# Calculated Poisson's ratio and maximum zone-centre phonon frequency without LO shift for crystals that contain tungsten

Below are the Poisson's ratio and maximum zone-centre phonon frequency without LO shift for 16 crystals that contain tungsten. All values are my own calculations, done with PET-OMat-S in UPET 0.3.1.

| crystal | structure | Poisson's ratio | max. phonon at Γ, no LO shift (cm⁻¹) |
|---|---|---|---|
| Ti2W5 | C2/m | 0.3457 | 270.13 |
| VWN2 | C2/c | 0.2242 | 669.56 |
| Ti2TaWN2 | P4mm | 0.3106 | 543.95 |
| Pd5Pt3W4 | C2 | 0.3183 | 212.66 |
| HfWMoC2 | R3m | 0.2725 | 616.69 |
| HfV2WN4 | P3m1 | 0.2191 | 640.40 |
| W3Mo5 | Cmm2 | 0.2987 | 246.85 |
| TiVW2 | P2/m | 0.3834 | 264.07 |
| TiTaW2 | P4mm | 0.3668 | 258.29 |
| TiIr2WO8 | Cmm2 | 0.3156 | 785.45 |
| ZrWMoC2 | R3m | 0.2808 | 600.34 |
| AgW3 | P2/m | 0.3661 | 200.95 |
| Re7W | Pmmm | 0.3143 | 183.30 |
| WGeO5 | Amm2 | 0.2982 | 847.75 |
| MnW | CsCl type | 0.4114 | 143.12 |
| HfNbWC3 | P3m1 | 0.2445 | 624.90 |

- As a rule in this table, a higher Poisson's ratio goes together with a lower maximum zone-centre phonon frequency without LO shift.
- One pair that does not fit is TiVW2 (Poisson's ratio 0.3834, maximum zone-centre phonon frequency without LO shift 264.07 cm⁻¹) and Re7W (Poisson's ratio 0.3143, maximum zone-centre phonon frequency without LO shift 183.30 cm⁻¹). The Poisson's ratio of TiVW2 is higher, and still its maximum zone-centre phonon frequency without LO shift is higher.
- Likewise, TiIr2WO8 does not follow the trend when set against ZrWMoC2: with 0.3156 its Poisson's ratio is higher than the 0.2808 of ZrWMoC2, and still its maximum zone-centre phonon frequency without LO shift is higher (785.45 cm⁻¹ vs. 600.34 cm⁻¹).
- Of all entries, WGeO5 comes out with the highest maximum zone-centre phonon frequency without LO shift (847.75 cm⁻¹). The lowest maximum zone-centre phonon frequency without LO shift is that of MnW, at 143.12 cm⁻¹.

Calculations of this kind leave open whether all these crystals can be made. Some of them exist only on paper.